The minimum direct gap and lattice parameter a of crystals of space group Pnnm

For each of 8 crystals of space group Pnnm, the table gives the minimum direct gap and lattice parameter a, computed with r2SCAN using the GPAW code.

```
crystal	minimum direct gap (eV)	a (Å)
FeS2	1.664	4.439
MgB2C2	2.072	4.617
FeSe2	1.286	4.789
FeP2	0.880	4.938
RuP2	1.105	5.121
FeAs2	0.676	5.257
RuAs2	0.931	5.437
CaCl2	6.035	6.220
```

Plotting the lattice parameter a against the minimum direct gap for these crystals would give a scatter with no clear trend. Those 4 crystals that contain iron come out at 4.856 Å for the mean lattice parameter a, and the remaining crystals at 5.349 Å.